**Table of band gap and volume per atom for crystals of space group Imm2 that contain sulfur**

This table covers 7 crystals of space group Imm2 that contain sulfur. Listed are band gap and volume per atom, calculated at the PBEsol level with SIESTA. Unlike the other columns, mean atomic mass follows from the formula alone. With PBEsol, calculated band gaps tend to fall below measured values.

```
crystal	band gap (eV)	volume per atom (Å³)	mean atomic mass (u)
TaSnTe2S2	0.0	28.491	103
Zn4CdTe4S	1.0	28.014	92
ReSnTe2S2	0.0	27.750	104
Zn2Hg2SnS5	0.9	23.437	81
Zn2CdHg2S5	0.7	22.865	80
MnZnCdS3	1.6	21.371	55
NaLi5S3	3.5	16.941	17
```

Crystals with a larger band gap mostly have a lower mean atomic mass. Zn4CdTe4S and Zn2CdHg2S5 do not fit this pattern. Band gap is larger for Zn4CdTe4S (1.0 eV against 0.7 eV), while its mean atomic mass is higher (92 u against 80 u).